This entry collects the electron affinity, net spin moment per atom and ionisation energy of 6 films with (010) faces that contain oxygen. All values come from PBE calculations run in the unnamed code.

\begin{tabular}{lrrrrr}
\hline
crystal & crystal structure & film & electron affinity (eV) & net moment per atom (μB) & ionisation energy (eV) \\
\hline
La2NiSnO6(010) & P2\_1/c & 11.6 Å & 4.020 & 0.200 & 4.9 \\
LiLa2RuO6(010) & P2\_1/c & 8.7 Å & 4.431 & 0.300 & 4.9 \\
Li2VO3(010) & Cc & 8.5 Å & 4.533 & 0.167 & 4.6 \\
Li2CrO3(010) & Cc & 8.4 Å & 4.731 & 0.333 & 4.9 \\
Mg3Zn4Co2O9(010) & – & 15 Å, Co at the surface & 4.961 & 0.333 & 5.0 \\
TiVO4(010) & Cmmm & 6.6 Å & 5.174 & 0.167 & 5.2 \\
\hline
\end{tabular}

Across these crystals, knowing the ionisation energy says little about the net spin moment per atom.